Listed below are 8 gallium-doped crystals together with their substitution energy and change in volume per atom. These values were obtained from calculations with MACE-MPA-0 performed in MACE.

<table>
<tr><th>crystal</th><th>crystal structure</th><th>defect</th><th>substitution energy (eV)</th><th>change in volume (%)</th></tr>
<tr><td>SiGe</td><td>P2_1</td><td>Ga-doped, cell of 32 atoms</td><td>0.1</td><td>0.56</td></tr>
<tr><td>La3GdPt4Bi4</td><td>P-43m</td><td>Ga-doped, cell of 24 atoms</td><td>2.0</td><td>1.26</td></tr>
<tr><td>ZrHfSi2O8</td><td>I-4m2</td><td>Ga-doped, cell of 36 atoms</td><td>5.1</td><td>1.79</td></tr>
<tr><td>TiSiO4</td><td>Cmmm</td><td>Ga-doped, cell of 24 atoms</td><td>4.8</td><td>0.68</td></tr>
<tr><td>ZrSiO4</td><td>I4_1/a</td><td>Ga-doped, cell of 60 atoms</td><td>4.1</td><td>1.36</td></tr>
<tr><td>FeGe</td><td>P2_13</td><td>Ga-doped, cell of 32 atoms</td><td>-0.1</td><td>0.40</td></tr>
<tr><td>SiO2</td><td>P6_322</td><td>Ga-doped, cell of 36 atoms</td><td>4.5</td><td>2.47</td></tr>
<tr><td>CoIr2Si6</td><td>P-3m1</td><td>Ga-doped, cell of 36 atoms</td><td>0.0</td><td>0.28</td></tr>
</table>

A tendency was apparent for the substitution energy to be higher in crystals whose change in volume per atom was larger. A comparison of Ga-doped ZrSiO4 and Ga-doped TiSiO4 gave a contrary result: Ga-doped ZrSiO4 had a larger change in volume per atom (1.36 %, against 0.68 % for Ga-doped TiSiO4), but its substitution energy was lower (4.1 eV, against 4.8 eV). Of the crystals in the table, Ga-doped SiO2 had the largest change in volume per atom, at 2.47 %, and Ga-doped CoIr2Si6 the smallest, at 0.28 %. Separating the 4 crystals that contain oxygen from the others gave a mean change in volume per atom of 1.58 % for the former and 0.62 % for the latter.

The defects carried no charge, and their energies were referenced to the pure elements as the source and sink of atoms.